Calculated Poisson's ratio, bulk modulus and density of crystals of space group Pmmm

For 12 crystals of space group Pmmm, the Poisson's ratio, bulk modulus and density are given in the following table. The values were obtained from calculations with MACE-MPA-0 in MACE.

```
crystal         Poisson's ratio  bulk modulus (GPa)  density (g/cm³)
Ge2Pb2Te3Se                0.27               44.91            6.985
ThLaZn4                    0.27               52.36            7.920
Ba2ScCu3O7                 0.26               81.40            5.948
MnFePd5Pt                  0.31              168.55           11.541
FeNi2                      0.30              189.85            8.512
Hf4TiSiGeSnO16             0.28              199.56            7.481
ZrHf3PC3                   0.23              202.73           10.319
MnFe2Ni7Ru2                0.28              206.64            9.134
ZrNb3O8                    0.36              213.70            5.504
HfNb3O8                    0.35              217.62            6.515
TiNb3O8                    0.35              218.15            5.282
FePdPt2                    0.32              219.32           15.392
```

The lowest Poisson's ratio in this set, 0.23, belongs to ZrHf3PC3, and the highest Poisson's ratio, 0.36, belongs to ZrNb3O8. As a rule, crystals with a higher bulk modulus are seen to have a higher Poisson's ratio as well, although there are exceptions. The trend does not hold everywhere. Compared with MnFePd5Pt, ZrHf3PC3 has a higher bulk modulus (202.73 GPa against 168.55 GPa), but its Poisson's ratio is lower (0.23 against 0.31). The series TiNb3O8 0.35, ZrNb3O8 0.36, HfNb3O8 0.35 shows that moving one element down its group of the periodic table does not always shift the Poisson's ratio the same way. If only the 3 crystals that contain niobium are considered, a mean Poisson's ratio of 0.35 is obtained, compared with 0.28 for the remaining crystals.